### Distance to the site's neighbours and change in volume per atom of copper-doped crystals

Calculations with EAM in LAMMPS were carried out for 17 copper-doped crystals, and the resulting distance to the site's neighbours and change in volume per atom are collected in the table.

<table>
<tr><th>crystal</th><th>crystal structure</th><th>defect</th><th>mean distance to neighbours (Å)</th><th>change in volume (%)</th></tr>
<tr><td>FeNi6Pt</td><td>Fm-3m</td><td>Cu-doped, cell of 32 atoms</td><td>2.52</td><td>0.219</td></tr>
<tr><td>Co</td><td>fcc</td><td>Cu-doped, cell of 27 atoms</td><td>2.52</td><td>0.170</td></tr>
<tr><td>Fe3Co4Ni5</td><td>Amm2</td><td>Cu-doped, cell of 24 atoms</td><td>2.52</td><td>0.297</td></tr>
<tr><td>Fe2Co3Ni3</td><td>Pmmm</td><td>Cu-doped, cell of 32 atoms</td><td>2.52</td><td>0.281</td></tr>
<tr><td>FeCo</td><td>R-3m</td><td>Cu-doped, cell of 32 atoms</td><td>2.54</td><td>0.171</td></tr>
<tr><td>FeNi</td><td>P4/mmm</td><td>Cu-doped, cell of 32 atoms</td><td>2.54</td><td>0.078</td></tr>
<tr><td>Ni3Pt</td><td>Cu3Au type</td><td>Cu-doped, cell of 32 atoms</td><td>2.54</td><td>0.120</td></tr>
<tr><td>Au</td><td>bcc</td><td>Cu-doped, cell of 32 atoms</td><td>2.69</td><td>−1.466</td></tr>
<tr><td>Pd</td><td>fcc</td><td>Cu-doped, cell of 27 atoms</td><td>2.73</td><td>−0.581</td></tr>
<tr><td>Ti2PdPt9</td><td>P4/mmm</td><td>Cu-doped, cell of 24 atoms</td><td>2.76</td><td>−1.186</td></tr>
<tr><td>TaNi5</td><td>F-43m</td><td>Cu-doped, cell of 24 atoms</td><td>2.77</td><td>0.404</td></tr>
<tr><td>Au2Pb</td><td>Imma</td><td>Cu-doped, +2.4% biaxial strain in the (110) plane, cell of 36 atoms</td><td>2.78</td><td>−0.511</td></tr>
<tr><td>AlPtMo6</td><td>Pm-3</td><td>Cu-doped, cell of 32 atoms</td><td>2.81</td><td>−0.388</td></tr>
<tr><td>Ag</td><td>P6_3/mmc</td><td>Cu-doped, cell of 36 atoms</td><td>2.86</td><td>−0.704</td></tr>
<tr><td>TiAu4</td><td>I4/m</td><td>Cu-doped, cell of 30 atoms</td><td>2.87</td><td>−1.022</td></tr>
<tr><td>Ti</td><td>hcp</td><td>Cu-doped, cell of 36 atoms</td><td>2.89</td><td>−0.957</td></tr>
<tr><td>Mg</td><td>fcc</td><td>Cu-doped, cell of 27 atoms</td><td>3.12</td><td>−2.171</td></tr>
</table>

Distance to the site's neighbours and change in volume per atom run roughly against each other: the crystals with a larger distance to the site's neighbours mostly have a smaller change in volume per atom. A counterexample is given by Cu-doped TaNi5 and Cu-doped Co. Although Cu-doped TaNi5 has the larger distance to the site's neighbours (2.77 Å against 2.52 Å), a larger change in volume per atom is obtained for it (0.404 % against 0.170 %).